## Volume per atom, elastic constant C12 and maximum zone-centre phonon frequency without LO shift in crystals that contain manganese, calculated values

Below are 10 crystals that contain manganese. For each, the table gives volume per atom, elastic constant C12 and maximum zone-centre phonon frequency without LO shift as calculated with MACE-MPA-0 in MACE 0.3.16.

| crystal | volume per atom (Å³) | C12 (GPa) | max. phonon at Γ, no LO shift (cm⁻¹) |
|---|---|---|---|
| Mn5HgTe6 (P3m1) | 33.995 | 32.71 | 171 |
| Ba2MnNiO6 (P4/mmm) | 13.084 | 51.43 | 423 |
| Mn2ReSnC (P4/mmm) | 12.846 | 85.52 | 478 |
| NbMnN (I-4m2) | 12.441 | 110.26 | 634 |
| Mn3GaFe3Si (R3m) | 11.721 | 109.69 | 343 |
| Mn3Co3Ni4 (P4mm) | 11.471 | 2.30 | 240 |
| ZrMnB2O6 (R-3) | 10.928 | 111.34 | 1146 |
| Mn2Fe5 (R-3m) | 10.875 | 45.96 | 196 |
| Mn5Fe3 (I4/mmm) | 10.781 | 25.59 | 155 |
| NbMnC2 (P6_3/mmc) | 9.855 | 210.95 | 497 |

The highest elastic constant C12 is that of NbMnC2, at 210.95 GPa. The lowest elastic constant C12 is that of Mn3Co3Ni4, at 2.30 GPa. Maximum zone-centre phonon frequency without LO shift and elastic constant C12 tend to rise together. Where the maximum zone-centre phonon frequency without LO shift is higher, the elastic constant C12 is mostly higher. An example that breaks the trend is Mn3Co3Ni4, whose maximum zone-centre phonon frequency without LO shift of 240 cm⁻¹ is higher than the 171 cm⁻¹ of Mn5HgTe6, but whose elastic constant C12 of 2.30 GPa is lower than the 32.71 GPa of Mn5HgTe6.